# Crystals that contain boron compared by effective electron mass, mean nearest-neighbour distance and band gap

Below are 11 crystals that contain boron with their effective electron mass, mean nearest-neighbour distance and band gap, all calculated with r2SCAN using the unnamed plane-wave code.

\begin{tabular}{lrrrr}
\hline
crystal & structure & electron mass (mₑ) & mean nearest-neighbour distance (Å) & band gap (eV) \\
\hline
SiBPN4 & R3 & 1.56 & 1.49 & 4.790 \\
YB3O6 & Ibam & 0.98 & 1.47 & 5.644 \\
ScGa2BN4 & P3m1 & 0.78 & 1.82 & 2.485 \\
AlGaBP3 & P3m1 & 0.44 & 2.17 & 1.258 \\
AlGaBN3 & P3m1 & 0.40 & 1.73 & 3.398 \\
Al2GaB3P6 & P3m1 & 0.40 & 2.10 & 0.685 \\
B3Sb2P & P3m1 & 0.35 & 2.11 & 0.630 \\
AgSnBO4 & I-4 & 0.35 & 1.67 & 1.145 \\
LiMg4B3N6 & Im-3m & 0.32 & 1.66 & 1.935 \\
GaBP2 & Pmc2\_1 & 0.31 & 2.08 & 0.497 \\
AlGaBAs3 & P3m1 & 0.12 & 2.27 & 0.532 \\
\hline
\end{tabular}

Crystals with a larger band gap mostly have a larger effective electron mass. An exception: LiMg4B3N6 has a larger band gap than Al2GaB3P6 (1.935 eV against 0.685 eV), and still its effective electron mass of 0.32 mₑ is smaller than that of Al2GaB3P6, 0.40 mₑ. Across AlGaBN3 0.40 mₑ, AlGaBP3 0.44 mₑ, AlGaBAs3 0.12 mₑ, where one element moves down its group, the effective electron mass shows no steady trend.